### Table of ionisation energy, minimum direct gap and electron affinity for films that contain antimony

For 9 films that contain antimony, the ionisation energy, minimum direct gap and electron affinity given here come from PBE+D4 calculations run in CP2K. The geometries were relaxed with PBE prior to these calculations.

| crystal | crystal structure | film | ionisation energy (eV) | minimum direct gap (eV) | electron affinity (eV) |
|---|---|---|---|---|---|
| Al4SbAsP2(010) | Cm | 4.1 Å | 5.839 | 2.1 | 3.8 |
| BiSbO4(010) | Cmmm | 7.4 Å | 6.290 | 2.0 | 4.7 |
| Al9SbAs2N6(100) | – | 10 Å, Sb at the surface | 5.178 | 1.4 | 3.9 |
| Al8BiSbAs4P2(11-20) | – | 8 Å, Bi at the surface | 5.087 | 1.2 | 4.2 |
| BiSb2I2Br(100) | P2_1 | 8.7 Å | 5.351 | 1.2 | 4.2 |
| Ga2SbP(11-20) | R3m | 8.3 Å | 4.849 | 1.1 | 3.9 |
| AlGa3SbAs3(11-20) | P3m1 | 10.3 Å | 4.792 | 1.0 | 3.8 |
| In2SbAs(100) | Pmn2_1 | 9.1 Å | 4.664 | 0.8 | 3.9 |
| BaCd2Sb2(11-20) | P-3m1 | 7.3 Å | 3.756 | 0.5 | 3.3 |

In general, the minimum direct gap is larger where the ionisation energy is higher. Compare BiSbO4(010) with Al4SbAsP2(010): the ionisation energy is 6.290 eV against 5.839 eV, while the minimum direct gap is 2.0 eV against 2.1 eV, so the minimum direct gap of BiSbO4(010) is smaller despite its higher ionisation energy. Al4SbAsP2(010) has the largest minimum direct gap in the table (2.1 eV), and BaCd2Sb2(11-20) has the smallest minimum direct gap (0.5 eV).